Point defects in crystals that contain phosphorus: change in volume per atom and distance to the site's neighbours

The table lists the change in volume per atom and distance to the site's neighbours of 13 point defects in crystals that contain phosphorus. All values were calculated with MACE-MPA-0 in MACE 0.3.16.

| crystal | crystal structure | defect | change in volume (%) | mean distance to neighbours (Å) |
|---|---|---|---|---|
| TaNbP2 | Pmm2 | 25% Hf | 1.6 | 2.58 |
| AlInP2 | P3m1 | 25% Pb | 1.6 | 2.65 |
| Nb4AsP3 | Pmm2 | 12.5% Zr, −2% biaxial strain in the (001) plane | 1.5 | 2.59 |
| Ga2In2As3P | R3m | Sn-doped, cell of 32 atoms | 1.4 | 2.70 |
| Ga2In2AsP3 | R3m | 8.33% Ge | 0.7 | 2.52 |
| Sc5PN4 | R-3m | C-doped, cell of 40 atoms | 0.6 | 2.28 |
| Ga2InP3 | I-4m2 | Sn-doped, cell of 30 atoms | -0.1 | 2.57 |
| BeCdGe2P4 | I-4 | Hg-doped, cell of 40 atoms | -0.2 | 2.54 |
| Ga4As3P | R3m | Si-doped, −0.5% biaxial strain in the (0001) plane, cell of 32 atoms | -0.4 | 2.38 |
| AlGaInP3 | P3m1 | Sc-doped, cell of 24 atoms | -0.5 | 2.52 |
| InBP2 | R3m | 14.3% Zn | -3.0 | 2.35 |
| Mn2P | P-62m | 16.7% B | -3.4 | 2.26 |
| GaAlP2 | P-4m2 | N-doped, cell of 32 atoms | -3.6 | 2.05 |

Crystals with a larger distance to the site's neighbours mostly have a larger change in volume per atom. Compare Sc-doped AlGaInP3 and C-doped Sc5PN4. Sc-doped AlGaInP3 has a larger distance to the site's neighbours, 2.52 Å against 2.28 Å. Yet its change in volume per atom is smaller, -0.5 % against 0.6 %. The distance to the site's neighbours is largest for Sn-doped Ga2In2As3P (2.70 Å) and smallest for N-doped GaAlP2 (2.05 Å). Mean distance to the site's neighbours of the 6 crystals that contain indium: 2.55 Å. Mean distance to the site's neighbours of the others: 2.38 Å.